A table of maximum gap near the Fermi level, outward shift of the neighbours, maximum shift of a host atom and maximum atomic spin moment for point defects in crystals that contain silicon

For 9 point defects in crystals that contain silicon, the maximum gap near the Fermi level, outward shift of the neighbours, maximum shift of a host atom and maximum atomic spin moment were calculated with r2SCAN+rVV10 using the unnamed code, and the results are given below.

| crystal | crystal structure | defect | max. gap near the Fermi level (eV) | mean outward shift of neighbours (Å) | max. shift of a host atom (Å) | max. spin moment of an atom (μB) |
|---|---|---|---|---|---|---|
| Si3N4 | P6_3/m | N vacancy (site 2 of 2), cell of 41 atoms | 2.6 | -0.083 | 0.08 | 0.052 |
| CdSiSnO5 | C2/c | Cd vacancy, cell of 47 atoms | 2.4 | 0.042 | 0.24 | 0.815 |
| Cs2SiF6 | Fm-3m | Cs vacancy, cell of 35 atoms | 8.3 | 0.056 | 0.06 | 0.046 |
| Zn2SiO4 | I-42d | Zn vacancy, cell of 27 atoms | 3.5 | 0.089 | 0.11 | 0.200 |
| Ge2SiN4 | R3m | Ge vacancy (6-fold site), cell of 27 atoms | 0.6 | 0.117 | 0.16 | 0.534 |
| SiGeO4 | Cmmm | Si vacancy, cell of 23 atoms | 3.9 | 0.122 | 0.18 | 0.478 |
| Cd2SiGeO6 | R3 | Cd-on-Ge antisite, cell of 40 atoms | 1.8 | 0.210 | 0.28 | 0.224 |
| Tl2SiF6 | Fm-3m | Tl vacancy, cell of 35 atoms | 4.9 | 0.236 | 0.28 | 0.378 |
| ZrHf2Si4SnO16 | Immm | Si vacancy (site 2 of 2), cell of 23 atoms | 2.7 | 0.295 | 0.64 | 1.002 |

The maximum shift of a host atom ranges from 0.06 Å for the Cs vacancy in Cs2SiF6 to 0.64 Å for the Si vacancy in ZrHf2Si4SnO16. The outward shift of the neighbours and the maximum shift of a host atom tend to rise together: a larger outward shift of the neighbours usually goes with a larger maximum shift of a host atom. An exception is the Zn vacancy in Zn2SiO4, whose outward shift of the neighbours of 0.089 Å is larger than that of the Cd vacancy in CdSiSnO5 (0.042 Å), while its maximum shift of a host atom, 0.11 Å, is smaller than that of the Cd vacancy in CdSiSnO5, 0.24 Å.